Computed effective hole mass, effective electron mass and minimum direct gap for a set of crystals of two elements

A table of 12 crystals of two elements is given below, with the effective hole mass, effective electron mass and minimum direct gap of each. These quantities were computed with WC, and FLEUR was used for the calculations. Before these calculations, the crystal structures had been relaxed with r2SCAN.

```
crystal            hole mass (mₑ)  electron mass (mₑ)  minimum direct gap (eV)
CaCl2 (rutile)               2.13                0.92                    5.254
AcI3 (P6_3/m)                0.71                0.74                    2.801
BiCl3 (P6_3/m)               1.81                0.72                    3.104
BP (wurtzite)                0.36                0.34                    2.726
BSb (zinc blende)            0.20                0.31                    2.544
BP (zinc blende)             0.28                0.31                    3.397
BAs (zinc blende)            0.23                0.29                    3.255
PbS (P6_3/mmc)               0.28                0.27                    1.328
SnO2 (rutile)                1.39                0.18                    0.930
GaP (wurtzite)               0.25                0.18                    1.267
Sn3As4 (P-43m)               0.38                0.09                    0.488
InP (wurtzite)               0.13                0.04                    0.525
```

In general, the effective electron mass tends to be larger where the minimum direct gap is larger. This is a tendency, not a strict rule. The trend does not hold everywhere. Compared with AcI3, BP (zinc blende) has a larger minimum direct gap (3.397 eV against 2.801 eV), but its effective electron mass is smaller (0.31 mₑ against 0.74 mₑ). A second case of this kind is given by BAs and BP (wurtzite). The minimum direct gap is 3.255 eV for BAs and 2.726 eV for BP (wurtzite), so it is larger for BAs. The effective electron mass, however, is 0.29 mₑ for BAs and 0.34 mₑ for BP (wurtzite), which means that it is smaller for BAs.